We calculate the band gap and density of 14 crystals of space group Fmm2 that contain sulfur with PBE, using VASP, and collect the values in the table below.

| crystal | band gap (eV) | density (g/cm³) |
|---|---|---|
| TaTl3Se2S2 | 2.028 | 6.69 |
| NbTl3Se2S2 | 1.860 | 6.17 |
| SiSnS4 | 1.710 | 2.55 |
| Mg2Zn2TeSe2S | 1.679 | 4.00 |
| Na3SbSe2S2 | 1.370 | 3.33 |
| MgZnCd2Se2S2 | 1.256 | 4.36 |
| Zn3CdSe2S2 | 1.161 | 4.74 |
| Zn4Cd4TeSeS6 | 0.812 | 4.70 |
| ZnCd3Se2S2 | 0.808 | 4.94 |
| Zn2Cd2Se3S | 0.801 | 5.06 |
| K2Sr8Si3S5 | 0.000 | 3.08 |
| MnCu2SnSe2S2 | 0.000 | 4.85 |
| Ba6Sr6Pb4SO3 | 0.000 | 5.58 |
| Ba6Sr6Pb4S3O | 0.000 | 4.94 |

Averaged over the 3 crystals that contain strontium, the band gap is 0.000 eV, compared with 1.226 eV for the rest. The table shows no clear relation between the density and the band gap.